For 17 crystals of two elements, the density, mean nearest-neighbour distance and formation energy were calculated with r2SCAN, using VASP, and the results are collected in the table.

```
crystal   structure  density (g/cm³)  mean nearest-neighbour distance (Å)  formation energy (eV/atom)
SrP6          Pm-3m              2.3                               2.3161                       0.492
TiBe12       I4/mmm              2.3                               2.1585                      −0.160
GeB4           R-3m              4.0                               1.8554                       0.334
LaTe       wurtzite              5.0                               3.1015                      −1.220
SiGe11           Cm              5.1                               2.4377                       0.004
NaIn2        I4/mmm              5.4                               3.2587                      −0.188
Sr2Bi        I4/mmm              5.4                               3.4391                      −0.944
Ge5C3         P-43m              5.7                               2.0861                       0.569
BeTe      NiAs type              5.8                               2.6888                       0.104
CdS       rock salt              5.9                               2.7318                      −0.714
Al2Pb     CdI2 type              6.5                               2.9197                       0.316
HgS        P4_2/mnm              7.0                               2.5177                      −0.163
EuSn3    Cu3Au type              7.9                               3.3533                      −0.491
OsC2           Pmmn             10.6                               1.6053                       0.960
HfCu2        I4/mmm             11.4                               2.6288                      −0.123
Ta2Ni        I4/mcm             15.0                               2.5579                      −0.237
Au3Rh    Cu3Au type             17.4                               2.8623                       0.159
```

Crystals with a higher formation energy tend to have a smaller mean nearest-neighbour distance. Al2Pb and HgS go against this tendency: Al2Pb has the higher formation energy (0.316 eV/atom against −0.163 eV/atom), yet its mean nearest-neighbour distance is larger, 2.9197 Å against 2.5177 Å. Another case of this kind involves Au3Rh and TiBe12. Although Au3Rh has the higher formation energy of the two, 0.159 eV/atom compared with −0.160 eV/atom, its mean nearest-neighbour distance of 2.8623 Å is larger than the value of 2.1585 Å found for TiBe12. In the formation energy column, the top value is found for OsC2 and the bottom value for LaTe, 0.960 eV/atom and −1.220 eV/atom respectively.